### Calculated shear modulus, lattice parameter a, effective electron mass and density of crystals of space group P3

We calculated the shear modulus, lattice parameter a, effective electron mass and density of 6 crystals of space group P3 with PBEsol, using VASP 6.6.1. The results are collected in the table.

| crystal | shear modulus (GPa) | a (Å) | electron mass (mₑ) | density (g/cm³) |
|---|---|---|---|---|
| Mg6TeSeS4 | 15.8 | 7.178 | 0.23 | 2.70 |
| Na6SO5 | 14.3 | 6.497 | 0.60 | 2.48 |
| K3NaTeSeO6 | 13.2 | 6.051 | 1.33 | 3.47 |
| Al5GaAsPN4 | 70.9 | 5.880 | 0.19 | 3.70 |
| MgZn4CdO6 | 35.7 | 5.724 | 0.16 | 5.47 |
| CsRbNa2Be2F8 | 9.1 | 5.470 | 0.58 | 3.02 |

The highest shear modulus in the table belongs to Al5GaAsPN4, at 70.9 GPa. The lowest belongs to CsRbNa2Be2F8, at 9.1 GPa. If one sorts the crystals by shear modulus, the effective electron mass mostly moves the other way: a higher shear modulus tends to come with a smaller effective electron mass.

The tendency does not hold for Na6SO5 and CsRbNa2Be2F8. With 14.3 GPa against 9.1 GPa, Na6SO5 has the higher shear modulus, but with 0.60 mₑ against 0.58 mₑ, its effective electron mass is larger. Averaged over the 3 crystals that contain sodium, the shear modulus is 12.2 GPa. The remaining crystals give a mean of 40.8 GPa.